The density of states near the Fermi level, outward shift of the neighbours and maximum shift of a host atom of carbon vacancies in crystals that contain nitrogen

For 9 carbon vacancies in crystals that contain nitrogen, the density of states near the Fermi level, outward shift of the neighbours and maximum shift of a host atom were calculated with PBEsol using Quantum ESPRESSO, and the results are collected in the table below.

\begin{tabular}{lrrrrr}
\hline
crystal & crystal structure & defect & DOS within 0.4 eV of the Fermi level (states/eV per atom) & mean outward shift of neighbours (Å) & max. shift of a host atom (Å) \\
\hline
Nb6CN2 & P-3m1 & C vacancy, cell of 35 atoms & 0.5 & 0.03 & 0.029 \\
Hf4CN3 & Cmmm & C vacancy, cell of 31 atoms & 0.3 & 0.05 & 0.057 \\
ZrNbCN & R3m & C vacancy, cell of 27 atoms & 0.4 & 0.11 & 0.130 \\
Nb2CN & P-3m1 & C vacancy, +2\% biaxial strain in the (0001) plane, cell of 35 atoms & 0.4 & 0.05 & 0.082 \\
Ti2CN & Amm2 & C vacancy (site 2 of 3), cell of 23 atoms & 0.3 & 0.08 & 0.094 \\
NbMoCN & P3m1 & C vacancy, cell of 35 atoms & 0.4 & 0.01 & 0.093 \\
Ti5C2N3 & C2/m & C vacancy, cell of 29 atoms & 0.3 & 0.10 & 0.109 \\
Zr2HfCN2 & P-3m1 & C vacancy, cell of 23 atoms & 0.3 & 0.06 & 0.064 \\
V4C3N & Pm-3m & C vacancy, cell of 31 atoms & 0.6 & 0.12 & 0.123 \\
\hline
\end{tabular}

The outward shift of the neighbours ranges from 0.01 Å for the C vacancy in NbMoCN to 0.12 Å for the C vacancy in V4C3N. As a general tendency, rather than a rule, the crystals with a larger outward shift of the neighbours are also those with a larger maximum shift of a host atom.

The tendency does not hold for the C vacancy in Hf4CN3 and the C vacancy in NbMoCN. The outward shift of the neighbours is 0.05 Å for the C vacancy in Hf4CN3 and 0.01 Å for the C vacancy in NbMoCN, but the maximum shift of a host atom of the C vacancy in Hf4CN3, 0.057 Å, is smaller than the 0.093 Å of the C vacancy in NbMoCN. The mean outward shift of the neighbours is 0.05 Å for the 4 crystals that contain niobium and 0.08 Å for those that do not.